Summary of maximum atomic spin moments for crystals of two elements

The table lists the maximum atomic spin moments of 18 crystals of two elements, calculated with revPBE in SIESTA. All calculations were performed on structures relaxed with PBE. Unlike the other values, the mean atomic mass was not calculated but taken from the formula.

```
crystal,structure,mean atomic mass (u),max. spin moment of an atom (μB)
FeNi3,Cu3Au type,58,2.87
Fe4Co,I4/mmm,56,2.51
FeCo,CsCl type,57,2.80
CrSb,NiAs type,87,3.19
TaFe2,P6_3/mmc,98,1.56
Ni2Ir,I4/mcm,103,0.38
AlNi3,Cu3Au type,51,0.16
FeB,Pnma,33,1.28
Co5Pd,P-6m2,67,1.77
FePt9,P-6m2,181,3.02
ZrCu,CsCl type,77,0.00
ZnCo,P6/mmm,62,1.39
Co2Ir,I4/mcm,103,1.75
VO2,P4_2nm,28,0.84
FeSb3,Im-3,105,1.06
Fe3P,I-4,50,2.34
FePt3,Cu3Au type,160,3.30
FeNi9,P-6m2,58,2.53
```

Values of the maximum atomic spin moment range from 0.00 μB for ZrCu to 3.30 μB for FePt3. No consistent tendency linking the maximum atomic spin moment to the mean atomic mass is observed in the table. Among the 10 crystals that contain iron, the maximum atomic spin moment averages 2.33 μB, against 1.19 μB among the others.